Using r2SCAN as implemented in VASP 6.6.1, the substitution energy and change in volume per atom of 16 selenium-doped crystals were calculated. The results are shown below.

```
crystal,crystal structure,defect,substitution energy (eV),change in volume (%)
Si3Bi2O9,P6_3/m,"Se-doped, cell of 28 atoms",5.1,8.715
B5As2P3,Imm2,"Se-doped, cell of 30 atoms",2.5,1.316
Au2P3,C2/m,"Se-doped, cell of 30 atoms",1.3,1.565
Cs2TeI6,Fm-3m,"Se-doped, cell of 36 atoms",1.0,-1.397
AlGa2As2P,Imm2,"Se-doped, cell of 30 atoms",0.8,0.473
TaSnS2,P6_3/mmc,"Se-doped, cell of 32 atoms",0.6,0.763
AlGa5As2N4,P3m1,"Se-doped, cell of 36 atoms",0.4,4.742
LiMgP,half-Heusler,"Se-doped, cell of 48 atoms",0.2,0.463
KS,P-62m,"Se-doped, cell of 36 atoms",0.1,0.752
Al4SbAs3,Pmm2,"Se-doped, cell of 32 atoms",-0.2,-1.696
GeSnTeS,R3m,"Se-doped, cell of 28 atoms",-0.3,-0.947
VAg3Te4,P-43m,"Se-doped, cell of 32 atoms",-0.4,-0.822
ZnTe,zinc blende,"Se-doped, cell of 32 atoms",-0.4,-1.487
Zr6FeTe2,P-62m,"Se-doped, cell of 27 atoms",-0.6,-1.402
InAs,rock salt,"Se-doped, cell of 32 atoms",-1.2,0.383
AlInSbN,R3m,"Se-doped, cell of 28 atoms",-1.8,-1.018
```

Among these crystals, Se-doped Si3Bi2O9 has the largest change in volume per atom, at 8.715 %, and Se-doped Al4SbAs3 the smallest, at -1.696 %. In general, the substitution energy tends to be higher where the change in volume per atom is larger, though not in every case. For Se-doped KS (change in volume per atom 0.752 %, substitution energy 0.1 eV) and Se-doped Cs2TeI6 (change in volume per atom -1.397 %, substitution energy 1.0 eV), the tendency fails: the larger change in volume per atom belongs to Se-doped KS, yet its substitution energy is lower. The energies listed are for neutral defects, where atoms are exchanged with the pure elements.